We ran PBEsol calculations in GPAW 26.7.0 for 12 crystals that contain cadmium. The table gives the resulting effective electron mass, formation energy and minimum optical phonon frequency for each of them.

| crystal | electron mass (mₑ) | formation energy (eV/atom) | min. optical phonon at Γ (cm⁻¹) |
|---|---|---|---|
| Cd2SeS (R3m) | 0.07 | -0.596 | 36.95 |
| MgZn2CdO4 (Pm) | 0.16 | -1.627 | 67.51 |
| Cd4SiGeO8 (P3m1) | 0.25 | -1.553 | 16.54 |
| ZnCd3Se4 (Cm) | 0.06 | -0.576 | 34.42 |
| ZnCd2Se3 (I-4m2) | 0.06 | -0.588 | 40.55 |
| ZnCdH2F2 (Cmmm) | 0.33 | -0.914 | -78.68 |
| AlCdPS (R3m) | 0.17 | -0.624 | 68.00 |
| Zn2CdHgS4 (Cm) | 0.11 | -0.595 | 30.53 |
| MgCd2HgSe4 (Cm) | 0.06 | -0.638 | 25.97 |
| K2CdSiS4 (I-42m) | 0.29 | -0.884 | 47.34 |
| Cd4Se3S (P-43m) | 0.06 | -0.580 | 42.49 |
| MgCd2HgSe4 (I-42m) | 0.07 | -0.638 | 34.04 |

Among these crystals, AlCdPS has the highest minimum optical phonon frequency, at 68.00 cm⁻¹, while ZnCdH2F2 has the lowest minimum optical phonon frequency, at -78.68 cm⁻¹. We see no clear connection between the formation energy and the minimum optical phonon frequency across these crystals. In the phonon table, a negative frequency stands for an imaginary one. It means the structure is not stable in this form.